For 12 crystals that contain iridium, the table reports formation energy and density as obtained from calculations with vdW-DF-cx. These calculations were carried out in SIESTA. The mean atomic mass is included for reference. It is obtained from the formula rather than computed.

<table>
<tr><th>crystal</th><th>structure</th><th>formation energy (eV/atom)</th><th>density (g/cm³)</th><th>mean atomic mass (u)</th></tr>
<tr><td>TiIrBr6</td><td>C2/c</td><td>−1.10</td><td>5.68</td><td>89.9</td></tr>
<tr><td>PtIrSi2</td><td>Pmc2_1</td><td>−0.70</td><td>12.48</td><td>110.9</td></tr>
<tr><td>NbIr</td><td>P4/mmm</td><td>−0.56</td><td>15.11</td><td>142.6</td></tr>
<tr><td>TiIr3Si3Ge</td><td>Pm</td><td>−0.55</td><td>10.71</td><td>97.7</td></tr>
<tr><td>CaIr2</td><td>cubic Laves</td><td>−0.41</td><td>13.30</td><td>141.5</td></tr>
<tr><td>Ni2IrSi2Ge</td><td>Pm</td><td>−0.39</td><td>9.43</td><td>73.1</td></tr>
<tr><td>NiPdIr2Ge4</td><td>Pm</td><td>−0.31</td><td>11.36</td><td>105.0</td></tr>
<tr><td>NbPtIrMo5</td><td>Pmm2</td><td>−0.15</td><td>12.81</td><td>120.0</td></tr>
<tr><td>Nb2NiIrSi2</td><td>R-3m</td><td>−0.15</td><td>8.30</td><td>82.1</td></tr>
<tr><td>TaIrWMo</td><td>F-43m</td><td>−0.09</td><td>17.18</td><td>163.2</td></tr>
<tr><td>IrRu</td><td>WC type</td><td>−0.04</td><td>17.64</td><td>146.6</td></tr>
<tr><td>Ni2RhIrMo12</td><td>Fm-3</td><td>0.00</td><td>11.01</td><td>97.7</td></tr>
</table>

Where the density is higher, the mean atomic mass is usually higher as well. Ni2IrSi2Ge runs against this tendency when compared with TiIrBr6. Its density is higher, with 9.43 g/cm³ as opposed to 5.68 g/cm³. Its mean atomic mass, however, is lower, with 73.1 u as opposed to 89.9 u. Density equals mean atomic mass divided by volume per atom. For TiIrBr6 the volume per atom is 26.3 Å³, compared with 12.9 Å³ for Ni2IrSi2Ge. This larger volume outweighs the heavier atoms of TiIrBr6. TiIrBr6 is therefore the less dense crystal. Of the crystals listed, IrRu has the highest density, at 17.64 g/cm³. The lowest density belongs to TiIrBr6, at 5.68 g/cm³. Averaged over the 4 crystals that contain nickel, the density is 10.03 g/cm³. For the rest of the table the mean is 13.11 g/cm³. These calculations leave open whether each crystal can be prepared. A number of them exist only on paper.